Covered here: 10 point defects in crystals that contain tungsten, each with its change in volume per atom and distance to the site's neighbours as calculated by LDA in SIESTA 5.4.2.

| crystal | crystal structure | defect | change in volume (%) | mean distance to neighbours (Å) |
|---|---|---|---|---|
| W2SeS3 | P3m1 | 8.33% P | -0.544 | 2.393 |
| NbWSe4 | P-6m2 | V-doped, cell of 24 atoms | -0.338 | 2.499 |
| NbW3S8 | Imm2 | 6.25% Cl | 0.266 | 2.456 |
| WO3 | Pmmn | Ta-doped, −1% biaxial strain in the (100) plane, cell of 32 atoms | 0.710 | 1.949 |
| Ru3WO8 | R-3 | 6.25% F | 0.785 | 2.062 |
| TiW7 | Cmmm | 14.3% Ta | 1.064 | 2.749 |
| RuWO5 | Amm2 | 10% F | 1.396 | 2.112 |
| WMoO6 | P4mm | 16.7% N | 1.610 | 1.803 |
| WS2 | P6_3/mmc | 25% As | 2.389 | 2.662 |
| WTeS | C2/m | 25% In | 5.773 | 2.477 |

At 2.749 Å, the distance to the site's neighbours of TiW7 with 14.3% Ta is the largest listed. WMoO6 with 16.7% N sits at the other end with 1.803 Å. Comparing distance to the site's neighbours with change in volume per atom across the entries reveals no clear pattern.